For 11 crystals that contain silicon we compute the effective electron mass and minimum direct gap with mBJ, using VASP 6.6.1, and collect the results in the table below. All structures enter these calculations after a prior relaxation with PBEsol. The calculations do not produce the mean atomic mass. We obtain it from the formula.

```
crystal,structure,electron mass (mₑ),mean atomic mass (u),minimum direct gap (eV)
YScSi2O7,C2,3.14,27,6.27
SiO2,I-42d,0.65,20,9.05
SnSiO4,F-43m,0.56,35,5.16
ZnSi2SnO7,C2,0.49,32,4.94
Mg2SiSnO6,R3,0.49,29,5.44
Mg2SiO4,spinel,0.44,20,6.94
Si2GeSnO8,Immm,0.36,31,4.12
Mg2SiGeN4,Pc,0.35,26,4.95
SiGeSn2O8,Cmm2,0.30,39,3.07
SiGe3O8,R-3,0.28,31,3.23
ZnGa6SiN8,P-42m,0.25,39,2.70
```

As a rule, though not without exception, the crystals with the larger minimum direct gap show the lower mean atomic mass. Compare SnSiO4 with Si2GeSnO8. The minimum direct gap of SnSiO4 is larger (5.16 eV against 4.12 eV), while its mean atomic mass is higher (35 u against 31 u). The tendency fails again for Mg2SiSnO6 and Mg2SiGeN4. Mg2SiSnO6 has the larger minimum direct gap, 5.44 eV against 4.95 eV, while its mean atomic mass of 29 u remains higher than the 26 u we find for Mg2SiGeN4. SiO2 shows the largest minimum direct gap in the table (9.05 eV), while ZnGa6SiN8 shows the smallest (2.70 eV). A mean minimum direct gap of 3.84 eV characterizes the 4 crystals that contain germanium, compared with 5.79 eV for the others.